### Densities of states near the Fermi level of crystals of space group Pmmn: calculated values

Listed below are 6 crystals of space group Pmmn together with their densities of states near the Fermi level. These quantities were computed with PBE, and the calculations were run in CP2K. The crystal structures used in these calculations had previously been relaxed with PBEsol. The mean atomic mass requires no calculation of the crystal, since it is fixed by the chemical formula.

| crystal | mean atomic mass (u) | DOS within 0.2 eV of the Fermi level (states/eV per atom) |
|---|---|---|
| TiW | 115.9 | 1.3 |
| NiAg2Sn | 98.3 | 0.4 |
| Ni3Ru | 69.3 | 1.8 |
| Nb2CN | 53.0 | 0.4 |
| ZrTiSi2 | 48.8 | 0.4 |
| Ti2CN | 30.4 | 0.3 |

The density of states near the Fermi level ranges from 0.3 states/eV per atom for Ti2CN to 1.8 states/eV per atom for Ni3Ru. The mean atomic mass and the density of states near the Fermi level vary largely in the same direction: a higher mean atomic mass usually coincides with a higher density of states near the Fermi level. TiW and Ni3Ru do not follow the tendency. The mean atomic mass is 115.9 u for TiW and 69.3 u for Ni3Ru, so higher for TiW, while the density of states near the Fermi level of TiW (1.3 states/eV per atom) is lower than that of Ni3Ru (1.8 states/eV per atom).